Nickel vacancies in crystals that contain nickel: calculated maximum atomic spin moment, density of states near the Fermi level and outward shift of the neighbours

The following table summarises the maximum atomic spin moment, density of states near the Fermi level and outward shift of the neighbours obtained so far for 10 nickel vacancies in crystals that contain nickel. Every value comes from a calculation with PBE, run in VASP 6.6.1.

```
crystal   crystal structure                                                defect  max. spin moment of an atom (μB)  DOS within 0.4 eV of the Fermi level (states/eV per atom)  mean outward shift of neighbours (Å)
Al3Co2Ni              P-3m1                          Ni vacancy, cell of 35 atoms                               0.4                                                      0.565                                 −0.10
Ni3Pd2               I4/mmm  Ni vacancy (next to 4 Ni and 8 Pd), cell of 24 atoms                               0.8                                                      1.491                                 −0.01
Ni2Pt             CdI2 type                          Ni vacancy, cell of 26 atoms                               0.8                                                      1.445                                 −0.02
CoNiSi         half-Heusler                          Ni vacancy, cell of 23 atoms                               0.9                                                      1.068                                 −0.35
FeNiN                P4/mmm                          Ni vacancy, cell of 23 atoms                               2.3                                                      0.919                                  0.00
FeNi                   R-3m                          Ni vacancy, cell of 31 atoms                               2.6                                                      1.098                                 −0.02
FeCoNi                 I4mm                          Ni vacancy, cell of 26 atoms                               2.7                                                      1.109                                 −0.03
FeNi3            Cu3Au type                          Ni vacancy, cell of 31 atoms                               3.0                                                      0.878                                 −0.03
MnNi3            Cu3Au type                          Ni vacancy, cell of 31 atoms                               3.3                                                      1.077                                 −0.02
MnInNi2             Heusler                          Ni vacancy, cell of 31 atoms                               3.7                                                      0.664                                 −0.06
```

Knowing the maximum atomic spin moment of a crystal in this table tells us little about its density of states near the Fermi level. The largest maximum atomic spin moment in the table belongs to the Ni vacancy in MnInNi2 (3.7 μB), and the smallest to the Ni vacancy in Al3Co2Ni (0.4 μB).